### Debye temperature, bulk modulus and minimum optical phonon frequency across elemental crystals

This memo reports Debye temperature, bulk modulus and minimum optical phonon frequency for 8 elemental crystals. All values come from r2SCAN calculations in GPAW.

| crystal | structure | elastic Debye temperature (K) | bulk modulus (GPa) | min. optical phonon at Γ (cm⁻¹) |
|---|---|---|---|---|
| Si | P6_3/mmc | 653 | 96 | 108.84 |
| Te | P3_221 | 140 | 16 | 83.76 |
| Te | P3_121 | 142 | 17 | 83.87 |
| Ti | hcp | 435 | 119 | 148.44 |
| Ti | P6/mmm | 502 | 121 | 154.92 |
| Tl | hcp | 71 | 32 | 30.66 |
| Zr | P6/mmm | 324 | 98 | 87.89 |
| Si | Ia-3 | 681 | 92 | 172.68 |

- Crystals with a higher minimum optical phonon frequency mostly have a higher bulk modulus as well.
- The trend fails for Si (Ia-3) against Ti (hcp): Si (Ia-3) leads in minimum optical phonon frequency (172.68 cm⁻¹ against 148.44 cm⁻¹), but its bulk modulus is lower (92 GPa against 119 GPa).
- Ti (P6/mmm) tops the table in bulk modulus with 121 GPa. Te (P3_221) sits at the bottom with 16 GPa.